### Calculated density of states near the Fermi level, density and volume per atom of crystals that contain tungsten

The density of states near the Fermi level, density and volume per atom given below for 12 crystals that contain tungsten were obtained from optB88-vdW calculations performed with VASP.

```
crystal	DOS within 0.2 eV of the Fermi level (states/eV per atom)	density (g/cm³)	volume per atom (Å³)
TaCo6W (P-6m2)	1.0	12.8	11.670
NbW2Si3Ge3 (I4mm)	0.3	9.3	15.149
WSi2 (I4/mmm)	0.1	9.6	13.818
IrWO4 (Cmmm)	0.3	10.8	11.304
TaWN2 (P3m1)	0.6	13.0	12.574
NiW (Pmma)	0.8	15.1	13.351
HfW2Si3Ge3 (I4mm)	0.3	10.1	15.553
ReW7 (C2/m)	0.6	19.2	15.913
WMoSi3Ge (P4mm)	0.1	8.5	14.266
CoW2Si3Ge3 (I4mm)	0.3	9.4	14.288
TaW2Si3Ge3 (I4mm)	0.3	10.4	15.110
VW2Si3Ge3 (I4mm)	0.3	9.1	14.547
```

- The values of density span the interval between 8.5 g/cm³, for WMoSi3Ge, and 19.2 g/cm³, for ReW7.
- Crystals with a higher density generally also have a higher density of states near the Fermi level, although the trend is not without exceptions.
- A comparison of WSi2 and VW2Si3Ge3 runs against this tendency. WSi2 has the higher density of the two (9.6 g/cm³ against 9.1 g/cm³), while its density of states near the Fermi level (0.1 states/eV per atom) is lower than that of VW2Si3Ge3 (0.3 states/eV per atom).
- Replacing one element by the one below it in the same group raises the density at every step: VW2Si3Ge3 9.1 g/cm³, NbW2Si3Ge3 9.3 g/cm³, TaW2Si3Ge3 10.4 g/cm³.
- A similar density does not imply a similar density of states near the Fermi level: TaCo6W and TaWN2 have a density of 12.8 g/cm³ and 13.0 g/cm³ respectively, whereas their densities of states near the Fermi level are 1.0 states/eV per atom and 0.6 states/eV per atom.